# Change in volume per atom and distance to the site's neighbours: calculated values for point defects in crystals that contain phosphorus

The 10 point defects in crystals that contain phosphorus in this table are compared by change in volume per atom and distance to the site's neighbours. The calculations used PBEsol and were run in VASP 6.6.1.

| crystal | crystal structure | defect | change in volume (%) | mean distance to neighbours (Å) |
|---|---|---|---|---|
| AlGa2As2P | Pm | N-doped, cell of 24 atoms | -4.482 | 2.06 |
| GaP | R-3m | Si-doped, +0.75% biaxial strain in the (0001) plane, cell of 28 atoms | 0.424 | 2.35 |
| Al2Ga3As4P | R3m | 25% S | -0.619 | 2.38 |
| Al3AsPN | P3m1 | 25% Ge | -0.547 | 2.41 |
| MoP | WC type | W-doped, +1.2% biaxial strain in the (0001) plane, cell of 36 atoms | 0.037 | 2.45 |
| CaZn2P2 | C2/m | 25% Si, +1.5% biaxial strain in the (11-20) plane | -0.144 | 2.46 |
| PdP2 | Pa-3 | 12.5% Ag | 1.868 | 2.47 |
| AlInAsP | R3m | Sn-doped, −1.5% biaxial strain in the (0001) plane, cell of 28 atoms | 0.602 | 2.58 |
| GaIn3SbP3 | Pmm2 | 8.33% Sn | 0.434 | 2.72 |
| Ga4Sb3P | P-43m | 8.33% Te | 1.038 | 2.72 |

The change in volume per atom is largest for PdP2 with 12.5% Ag (1.868 %) and smallest for N-doped AlGa2As2P (-4.482 %). Sorted by change in volume per atom, the crystals fall roughly into the same order by distance to the site's neighbours. A larger change in volume per atom usually comes with a larger distance to the site's neighbours.

PdP2 with 12.5% Ag and GaIn3SbP3 with 8.33% Sn run against this tendency. Although the change in volume per atom of PdP2 with 12.5% Ag is larger, 1.868 % as against 0.434 %, its distance to the site's neighbours (2.47 Å) is smaller than that of GaIn3SbP3 with 8.33% Sn (2.72 Å). The mean change in volume per atom is -1.262 % for the 4 crystals that contain aluminium and 0.610 % for all others.